### Crystals of three elements: volume per atom, maximum zone-centre phonon frequency without LO shift and formation energy

For 8 crystals of three elements, volume per atom, maximum zone-centre phonon frequency without LO shift and formation energy were calculated with SevenNet-l3i5+D3(BJ) using SevenNet 0.13.0 and are tabulated below.

```
crystal     structure  volume per atom (Å³)  max. phonon at Γ, no LO shift (cm⁻¹)  formation energy (eV/atom)
BaTa2O6          Pbam                 14.04                                 810.2                     -3.0437
AlB6N7           Fmm2                  9.78                                1376.4                     -1.1754
Ta3Nb3Br16         Cm                 25.46                                 279.6                     -1.0949
TaNbP2           Imm2                 15.54                                 342.1                     -1.0532
MgHg4O5           R3m                 16.76                                 535.8                     -0.6503
Al5As3P2          R3m                 21.61                                 440.4                     -0.5019
Sb2Te2O          C2/m                 26.45                                 520.2                     -0.4759
SiPbP2           P3m1                 24.71                                 505.1                      0.0577
```

SiPbP2 has the highest formation energy (0.0577 eV/atom), BaTa2O6 the lowest formation energy (-3.0437 eV/atom). On the whole, the volume per atom is larger where the formation energy is higher. Compared with Ta3Nb3Br16, MgHg4O5 has the higher formation energy (-0.6503 eV/atom against -1.0949 eV/atom), yet its volume per atom of 16.76 Å³ is smaller than the 25.46 Å³ of Ta3Nb3Br16. Averaged over the 3 crystals that contain tantalum, the formation energy is -1.7306 eV/atom. Over the others it is -0.5492 eV/atom.